**Computed Debye temperature, volume per atom and shear modulus, crystals that contain zinc**

Calculations with MACE-MPA-0 in MACE 0.3.16 gave the Debye temperature, volume per atom and shear modulus of the 9 crystals that contain zinc in this table. The mean atomic mass needs no calculation of the crystal. The formula gives it.

| crystal | mean atomic mass (u) | elastic Debye temperature (K) | volume per atom (Å³) | shear modulus (GPa) |
|---|---|---|---|---|
| ZnCuO2 (P4/mmm) | 40.23 | 375.7 | 9.87 | 38.70 |
| ZnNi2Pt3 (C2/m) | 128.00 | 304.4 | 13.75 | 73.63 |
| ZrZn2Al (P4/mmm) | 62.24 | 458.4 | 16.80 | 77.92 |
| LuMgZn2 (Heusler) | 82.51 | 283.3 | 19.38 | 37.48 |
| ZnCuAgSnS4 (I-4) | 60.47 | 249.1 | 21.96 | 19.87 |
| Mg3Zn4CdS8 (Pm) | 43.96 | 314.0 | 22.02 | 23.02 |
| CaMn4ZnSe8 (F-43m) | 68.36 | 168.9 | 23.70 | 9.88 |
| MgZnHg2Se4 (Pmm2) | 100.84 | 177.8 | 28.12 | 15.58 |
| ZnCdSn2Sb4 (Aem2) | 112.78 | 148.6 | 34.17 | 11.32 |

As a tendency, the Debye temperature is higher where the shear modulus is higher. Compare ZnNi2Pt3 and ZnCuO2: ZnNi2Pt3 has the higher shear modulus (73.63 GPa, 38.70 GPa), but the lower Debye temperature (304.4 K, 375.7 K). Calculations of this kind do not show whether all of these crystals can be made, and some exist only on paper.